Crystals that contain lead and their maximum atomic spin moment and density

Below are the maximum atomic spin moment and density of 6 crystals that contain lead. All values come from HSE06 calculations run in the unnamed code.

```json
[
  {"crystal": "FeCo2Pb", "structure": "Heusler", "max. spin moment of an atom (μB)": 3.361, "density (g/cm³)": 10.97},
  {"crystal": "Fe2PtPb", "structure": "F-43m", "max. spin moment of an atom (μB)": 3.349, "density (g/cm³)": 13.21},
  {"crystal": "FePb", "structure": "P6/mmm", "max. spin moment of an atom (μB)": 3.162, "density (g/cm³)": 10.12},
  {"crystal": "InFe2Pb", "structure": "Imm2", "max. spin moment of an atom (μB)": 3.015, "density (g/cm³)": 8.89},
  {"crystal": "RePbF6", "structure": "R-3m", "max. spin moment of an atom (μB)": 1.792, "density (g/cm³)": 7.40},
  {"crystal": "VPbO2", "structure": "R-3m", "max. spin moment of an atom (μB)": 1.700, "density (g/cm³)": 8.36}
]
```

As a rule, a higher density goes along with a larger maximum atomic spin moment in this table. Against this trend, Fe2PtPb has a higher density than FeCo2Pb (13.21 g/cm³ and 10.97 g/cm³), but its maximum atomic spin moment of 3.349 μB is smaller than the 3.361 μB of FeCo2Pb. Ranked by maximum atomic spin moment, FeCo2Pb stands at the top with 3.361 μB and VPbO2 at the bottom with 1.700 μB.